Table of elastic constant C11, elastic constant C44 and Young's modulus for a set of crystals that contain sulfur

This table brings together the elastic constant C11, elastic constant C44 and Young's modulus of 8 crystals that contain sulfur. The numbers come from calculations with CHGNet 0.3.0 in the chgnet package.

| crystal | structure | C11 (GPa) | C44 (GPa) | Young's modulus (GPa) |
|---|---|---|---|---|
| LiCrS2 | P-3m1 | 108 | 20.68 | 65.60 |
| HfSO | P2_13 | 112 | 33.47 | 57.19 |
| Zn2SeS | P-4m2 | 58 | 26.38 | 50.23 |
| ZnS | zinc blende | 71 | 20.18 | 43.15 |
| HgS | zinc blende | 73 | 16.70 | 38.67 |
| Mg2SeS | P-4m2 | 62 | 10.11 | 18.79 |
| CdS | zinc blende | 44 | 9.87 | 15.87 |
| HgS | rock salt | 66 | 6.75 | 15.85 |

HfSO stands out with the highest elastic constant C44 in the table (33.47 GPa), and HgS (rock salt) has the lowest elastic constant C44 (6.75 GPa). Crystals with a higher Young's modulus mostly have a higher elastic constant C44 as well, though the trend is not strict. Not every crystal fits, though. LiCrS2 has a Young's modulus of 65.60 GPa against 57.19 GPa for HfSO, but its elastic constant C44, at 20.68 GPa, is lower than the 33.47 GPa of HfSO. Moving down a group does not change the elastic constant C44 in one direction here: ZnS 20.18 GPa, CdS 9.87 GPa, HgS (zinc blende) 16.70 GPa.